The density, formation energy and volume per atom of crystals of four elements as calculated

The table below lists the density, formation energy and volume per atom of 17 crystals of four elements, as I calculated them with PBE+D3(BJ) in VASP. No calculation was needed for the mean atomic mass, since the formula fixes it.

| crystal | mean atomic mass (u) | density (g/cm³) | formation energy (eV/atom) | volume per atom (Å³) |
|---|---|---|---|---|
| ZnAl2GeO6 (P-3m1) | 29 | 4.449 | -2.1672 | 10.747 |
| AlB5P3N3 (Amm2) | 18 | 2.535 | -0.1730 | 11.790 |
| LiVBrN (P-6m2) | 38 | 5.084 | -0.6669 | 12.396 |
| TaMo2SeS5 (Cm) | 68 | 6.313 | -1.0077 | 17.890 |
| AlSbPN (P3m1) | 48 | 4.314 | -0.1737 | 18.642 |
| Mo3SnSe2S6 (P3m1) | 63 | 5.528 | -0.6608 | 18.945 |
| Re2Sn2SeS7 (Pm) | 76 | 6.396 | -0.2760 | 19.757 |
| Pt4Te2Se5S (P3m1) | 122 | 9.948 | -0.3746 | 20.343 |
| TaPtW2Se8 (P-6m2) | 115 | 9.313 | -0.4285 | 20.437 |
| Pt2Mo2Te3Se5 (P3m1) | 113 | 8.768 | -0.2244 | 21.460 |
| NbBiAs2Cl2 (P-6m2) | 87 | 6.691 | -0.2124 | 21.617 |
| TaMoTe2Se2 (P-6m2) | 115 | 8.529 | -0.4299 | 22.391 |
| ReWTe3Se (Pm) | 139 | 9.840 | -0.0902 | 23.395 |
| ZrSn2Se3S3 (P3m1) | 74 | 5.149 | -0.7927 | 23.711 |
| Sn2TeSe2S (Cm) | 93 | 5.837 | -0.3073 | 26.318 |
| Cr2SiGeTe6 (R3) | 97 | 6.098 | -0.1755 | 26.422 |
| ZrHfNbTe6 (P3m1) | 125 | 7.701 | -0.6885 | 27.030 |

- In most pairs of crystals, the one with the larger volume per atom also has the higher mean atomic mass.
- The tendency does not hold for ZrSn2Se3S3 and Pt4Te2Se5S. The volume per atom of ZrSn2Se3S3 is larger (23.711 Å³ against 20.343 Å³), but its mean atomic mass (74 u) is lower than that of Pt4Te2Se5S (122 u).
- No crystal here has a volume per atom above that of ZrHfNbTe6 (27.030 Å³) or below that of ZnAl2GeO6 (10.747 Å³).